## Crystals of the CsCl type: transverse speed of sound, elastic constant C12, maximum zone-centre phonon frequency without LO shift and lattice parameter a

Below, 9 crystals of the CsCl type are listed together with their transverse speed of sound, elastic constant C12, maximum zone-centre phonon frequency without LO shift and lattice parameter a. All values were computed in UPET with PET-OMAD-S.

<table>
<tr><th>crystal</th><th>transverse speed of sound (km/s)</th><th>C12 (GPa)</th><th>max. phonon at Γ, no LO shift (cm⁻¹)</th><th>a (Å)</th></tr>
<tr><td>ScRh</td><td>2.6</td><td>112</td><td>197</td><td>3.18</td></tr>
<tr><td>FeSi</td><td>4.3</td><td>168</td><td>324</td><td>2.73</td></tr>
<tr><td>LuRu</td><td>2.0</td><td>88</td><td>149</td><td>3.29</td></tr>
<tr><td>ScPt</td><td>1.9</td><td>122</td><td>165</td><td>3.26</td></tr>
<tr><td>RuGe</td><td>2.8</td><td>137</td><td>169</td><td>3.00</td></tr>
<tr><td>LiMg</td><td>3.4</td><td>21</td><td>322</td><td>3.41</td></tr>
<tr><td>SrMg</td><td>2.1</td><td>16</td><td>169</td><td>4.12</td></tr>
<tr><td>WMo</td><td>2.7</td><td>198</td><td>180</td><td>3.14</td></tr>
<tr><td>HfOs</td><td>2.4</td><td>137</td><td>150</td><td>3.22</td></tr>
</table>

FeSi and LuRu mark the two ends of the maximum zone-centre phonon frequency without LO shift range, at 324 cm⁻¹ and 149 cm⁻¹ respectively. A higher maximum zone-centre phonon frequency without LO shift is, for most entries, accompanied by a higher transverse speed of sound. The trend does not hold for ScRh and RuGe. Although the maximum zone-centre phonon frequency without LO shift of ScRh, 197 cm⁻¹, is higher than that of RuGe, 169 cm⁻¹, the transverse speed of sound of ScRh (2.6 km/s) is lower than that of RuGe (2.8 km/s).